Using VASP 6.6.1 at the HSE06 level, I obtained the volume per atom and minimum direct gap of 8 crystals with the rock-salt structure, as listed below. The column of mean atomic mass needs no calculation, since the formula determines it.

```
crystal  volume per atom (Å³)  minimum direct gap (eV)  mean atomic mass (u)
BeO                     5.874                    10.80                  12.5
AlN                     8.187                     7.37                  20.5
MgO                     9.255                     6.56                  20.2
MgSe                   20.305                     3.60                  51.6
ZnS                    16.325                     3.41                  48.7
ScN                    11.373                     2.00                  29.5
YN                     14.502                     1.55                  51.5
LaN                    18.435                     0.75                  76.5
```

In this table BeO has the largest minimum direct gap, 10.80 eV, and LaN the smallest, 0.75 eV. In most cases, the crystal with the larger minimum direct gap has the lower mean atomic mass. The tendency does not hold for MgSe and ScN: although the minimum direct gap of MgSe (3.60 eV) is larger than that of ScN (2.00 eV), the mean atomic mass of MgSe (51.6 u) is higher than that of ScN (29.5 u). I find a steady fall in the minimum direct gap as one element is replaced by the next heavier one in its group: ScN 2.00 eV, YN 1.55 eV, LaN 0.75 eV.